### Formation energy, maximum atomic spin moment, band gap on the k-point mesh and volume per atom of crystals that contain oxygen

In the following table, 19 crystals that contain oxygen are compared by their formation energy, maximum atomic spin moment, band gap on the k-point mesh and volume per atom. These values come from calculations with PBE+U in VASP 6.6.1. A gap below 0.1 eV counts as zero.

| crystal | structure | formation energy (eV/atom) | max. spin moment of an atom (μB) | gap on the k-point mesh (eV) | volume per atom (Å³) |
|---|---|---|---|---|---|
| Mn3ZnNi4O12 | Im-3 | -1.283 | 3.89 | 0.00 | 9.83 |
| Ba3VMn2O9 | R-3m | -2.616 | 3.58 | 0.00 | 13.84 |
| Ba2SrMn2O7 | I4/mmm | -2.553 | 3.34 | 0.00 | 13.80 |
| Sr2InNiO5 | Ima2 | -2.218 | 1.55 | 0.00 | 14.30 |
| MnTl3CoO8 | P2_1/m | -1.017 | 0.04 | 0.00 | 16.75 |
| Cr2InMo4O17 | P-3m1 | -1.860 | 2.08 | 0.19 | 15.54 |
| Nb2Fe2Cu2O9 | P-3c1 | -2.017 | 4.22 | 0.69 | 11.40 |
| La2CoNiO6 | R-3 | -2.594 | 1.70 | 0.94 | 11.68 |
| Na2CoO2 | C2/c | -1.447 | 2.62 | 1.08 | 13.11 |
| Ba2CaV2O7 | Cmc2_1 | -2.923 | 0.98 | 1.18 | 13.82 |
| HfCo2O5 | Cmcm | -2.190 | 3.08 | 1.18 | 12.24 |
| Sr2MnInO5 | Ima2 | -2.538 | 3.74 | 1.23 | 14.41 |
| Mn2Fe2Sb2O9 | P2_1/c | -1.813 | 4.20 | 1.32 | 14.25 |
| BaV3CoO8 | R-3m | -2.430 | 2.68 | 1.41 | 15.17 |
| CaV3CoO10 | P-1 | -2.301 | 2.97 | 1.42 | 13.07 |
| Li4Fe3CoO8 | C2/m | -1.903 | 4.28 | 1.86 | 9.10 |
| FeAgSi2O6 | C2/c | -2.387 | 4.34 | 1.95 | 11.53 |
| Cs2Fe2Te2O7 | P2_1/m | -1.651 | 3.67 | 2.22 | 23.20 |
| Co2WMoO8 | C2/m | -1.833 | 2.74 | 2.49 | 13.85 |

Of the crystals in the table, MnTl3CoO8 has the highest formation energy, at -1.017 eV/atom, and Ba2CaV2O7 has the lowest formation energy, at -2.923 eV/atom. The volume per atom and the formation energy do not seem to be related in any clear way for these crystals. If the table is split, the 4 crystals that contain barium give a mean formation energy of -2.631 eV/atom, and the remaining crystals give -1.937 eV/atom. The calculations describe the crystals as they would be, but they do not show whether all of them can be made. Some exist only on paper.